For 9 crystals of space group P4/mmm that contain oxygen we have calculated the elastic constant C44 and bulk modulus with SevenNet-l3i5+D3(BJ), using SevenNet, and the results are collected in the following table.

| crystal | C44 (GPa) | bulk modulus (GPa) |
|---|---|---|
| Sr2ScBiO6 | 45 | 125.08 |
| Sr2TiMnO6 | 100 | 134.95 |
| Sr2ScTaO6 | 65 | 156.15 |
| Sr2ScNbO6 | 60 | 151.64 |
| LaAl2BiO6 | 143 | 212.12 |
| LaLuAl2O6 | 133 | 206.42 |
| NaSn2BiO6 | 58 | 152.88 |
| NaLiTa2O6 | 64 | 200.94 |
| Ba2TaAlO6 | 116 | 157.45 |

Crystals with a higher bulk modulus tend to have a higher elastic constant C44 as well, though the rule is not without exceptions. The tendency does not hold for NaSn2BiO6 and Sr2TiMnO6. Here the crystal with the higher bulk modulus, NaSn2BiO6 (152.88 GPa against 134.95 GPa), has the lower elastic constant C44: 58 GPa against 100 GPa.